# Comparison of crystals that contain fluorine by band gaps

Runs with r2SCAN in GPAW give the band gaps of 7 crystals that contain fluorine shown below. These calculations use structures relaxed earlier with PBE+D3(BJ). The mean atomic mass is not a calculated result. It follows from the formula.

| crystal | band gap (eV) | mean atomic mass (u) |
|---|---|---|
| HfI2F2 (Cmmm) | 1.70 | 94.06 |
| AgAsNF (R3m) | 1.12 | 53.95 |
| TeF4 (P2_12_12_1) | 4.30 | 40.72 |
| NaAsNF (R3m) | 1.80 | 32.73 |
| SeF4 (P2_12_12_1) | 4.46 | 30.99 |
| LiAsNF (R3m) | 1.77 | 28.72 |
| SF4 (P2_12_12_1) | 5.06 | 21.61 |

A larger band gap mostly comes with a lower mean atomic mass. Exceptions exist, among them TeF4 and LiAsNF. The band gap of TeF4 is larger (4.30 eV versus 1.77 eV), while its mean atomic mass is higher (40.72 u versus 28.72 u). Of all entries, AgAsNF shows the smallest band gap, 1.12 eV, and SF4 the largest band gap, 5.06 eV.